## Table of lattice parameter a and density for crystals with the rock-salt structure

Calculations with PET-OMat-S in UPET 0.3.1 were carried out for 13 crystals with the rock-salt structure, and the resulting lattice parameter a and density are collected in the table. The column with the mean atomic mass is derived from the formula, not from the calculated results.

| crystal | a (Å) | mean atomic mass (u) | density (g/cm³) |
|---|---|---|---|
| VB | 4.2837 | 30.88 | 5.22 |
| CuH | 3.8960 | 32.28 | 7.25 |
| AlSb | 5.7489 | 74.37 | 5.20 |
| ZrGe | 5.4835 | 81.93 | 6.60 |
| GdP | 5.7396 | 94.11 | 6.61 |
| GdS | 5.6032 | 94.66 | 7.15 |
| GaSb | 5.7783 | 95.74 | 6.59 |
| DyP | 5.6665 | 96.74 | 7.06 |
| HoS | 5.4865 | 98.50 | 7.92 |
| RbI | 7.4929 | 106.18 | 3.35 |
| InSb | 6.1481 | 118.29 | 6.76 |
| TbSe | 5.7873 | 118.95 | 8.15 |
| TbTe | 6.1804 | 143.26 | 8.06 |

- Where a crystal has a larger lattice parameter a than another, its mean atomic mass is in most cases higher as well.
- An exception is found for AlSb and HoS: AlSb has the larger lattice parameter a of the two (5.7489 Å against 5.4865 Å), yet its mean atomic mass is lower (74.37 u against 98.50 u).
- A steady increase in lattice parameter a is seen when one element is replaced by the next one down its group: AlSb 5.7489 Å, GaSb 5.7783 Å, InSb 6.1481 Å.
- The largest lattice parameter a in the table is found for RbI (7.4929 Å), and the smallest lattice parameter a for CuH (3.8960 Å).